Minimum optical phonon frequency and density across crystals that contain potassium

For 9 crystals that contain potassium, we calculated the minimum optical phonon frequency and density with MACE-MPA-0 in MACE 0.3.16, and the results are gathered in the table below. We should keep in mind that the mean atomic mass comes from the formula alone, not from the calculations.

```
crystal,min. optical phonon at Γ (cm⁻¹),mean atomic mass (u),density (g/cm³)
KNiF3 (cubic perovskite),131,31,3.81
KScZr2O6 (Amm2),60,36,4.08
K2NbBr3Cl3 (R3m),-28,57,2.98
K2NbCuO4 (P-6m2),-87,37,3.80
KAs2 (cubic Laves),-111,63,4.32
KTiBiO4 (P4/nmm),-148,51,5.91
KNb2AlO6 (P4/mmm),-180,35,4.33
KScNb2O6 (I-42m),-207,37,4.85
KScHf2O6 (P4/mmm),-314,54,6.61
```

Among these crystals, KNiF3 has the highest minimum optical phonon frequency, at 131 cm⁻¹, and KScHf2O6 the lowest minimum optical phonon frequency, at -314 cm⁻¹. Crystals with a higher density mostly have a lower minimum optical phonon frequency, although this is a tendency rather than a strict rule. Not every pair follows this. Although KNiF3 has a higher density than K2NbBr3Cl3 (3.81 g/cm³ against 2.98 g/cm³), its minimum optical phonon frequency is higher (131 cm⁻¹ against -28 cm⁻¹). The density of KNiF3 (3.81 g/cm³) is close to that of K2NbCuO4 (3.80 g/cm³). Their minimum optical phonon frequency, however, is quite different, 131 cm⁻¹ for KNiF3 and -87 cm⁻¹ for K2NbCuO4. Averaged over the 6 crystals that contain oxygen, the minimum optical phonon frequency is -146 cm⁻¹, compared with -3 cm⁻¹ for the remaining crystals.

Some of the phonon frequencies in the table are listed as negative numbers. By convention, these are imaginary frequencies, and their presence means the structure is not stable as it stands.